The following table contains calculated band gap and formation energy for 14 crystals that contain bromine. The calculations used PBEsol as implemented in Quantum ESPRESSO. Values of the mean atomic mass were not calculated but follow from the composition stated in the formula.

| crystal | band gap (eV) | formation energy (eV/atom) | mean atomic mass (u) |
|---|---|---|---|
| CsCdBr3 (P6_3/mmc) | 2.81 | -1.410 | 97.0 |
| MgAgHBr2 (Pmmm) | 1.90 | -0.577 | 58.6 |
| CsBr (CsCl type) | 4.44 | -1.910 | 106.4 |
| Mg2SbBr (P-6m2) | 0.20 | -0.691 | 62.6 |
| Na2YAgBr6 (Fm-3m) | 2.37 | -1.427 | 72.2 |
| Mg2MoBrN2 (P-6m2) | 0.00 | -0.600 | 42.1 |
| CsRbSnI5Br (Imm2) | 0.00 | -1.148 | 116.8 |
| Ca4BrClF6 (Pm) | 5.01 | -3.515 | 32.5 |
| Cs3RbIBrCl2 (P4/mmm) | 4.14 | -1.871 | 95.2 |
| TlPbBrCl2 (Pmma) | 1.95 | -0.992 | 112.5 |
| BaSrBr2F2 (R-3m) | 3.06 | -2.898 | 70.5 |
| CsZrBr3 (P6_3/mmc) | 0.00 | -1.583 | 92.8 |
| InSnBr3 (Pnma) | 1.70 | -0.834 | 94.6 |
| RbAuBr4 (P2_1/c) | 1.45 | -0.893 | 100.3 |

A higher formation energy tends to accompany a smaller band gap, though not in every case. Although MgAgHBr2 has a higher formation energy than CsRbSnI5Br (-0.577 eV/atom and -1.148 eV/atom), its band gap of 1.90 eV is larger than the 0.00 eV of CsRbSnI5Br.